### Point defects in crystals that contain oxygen, maximum gap near the Fermi level and maximum atomic spin moment

Calculated maximum gap near the Fermi level and maximum atomic spin moment for 7 point defects in crystals that contain oxygen (r2SCAN+D3(BJ), VASP). Before these runs the structures were relaxed with a different method, r2SCAN.

| crystal | crystal structure | defect | max. gap near the Fermi level (eV) | max. spin moment of an atom (μB) |
|---|---|---|---|---|
| K2PO3F | Pnma | K vacancy (7-fold site), cell of 27 atoms | 5.4 | 0.096 |
| BeO | wurtzite | P-doped, cell of 72 atoms | 5.0 | 0.340 |
| Al2O3 | R3m | Al vacancy (5-fold site), cell of 34 atoms | 4.2 | 0.520 |
| Li2O | Pnma | 6.25% P | 4.2 | 0.329 |
| Na2MgC2O6 | R-3 | Hg-doped, cell of 44 atoms | 2.7 | 0.421 |
| Rb2Al2As2O7 | Imm2 | 7.14% N | 2.2 | 0.564 |
| CaSeO4 | I4_1/a | Se vacancy, cell of 23 atoms | 1.2 | 0.491 |

On the whole, crystals with a larger maximum gap near the Fermi level have a smaller maximum atomic spin moment, though not without exception. Compare the Al vacancy in Al2O3 with Hg-doped Na2MgC2O6: the Al vacancy in Al2O3 has the larger maximum gap near the Fermi level (4.2 eV against 2.7 eV) but the larger maximum atomic spin moment (0.520 μB against 0.421 μB). The largest maximum gap near the Fermi level in the table is that of the K vacancy in K2PO3F (5.4 eV), the smallest that of the Se vacancy in CaSeO4 (1.2 eV).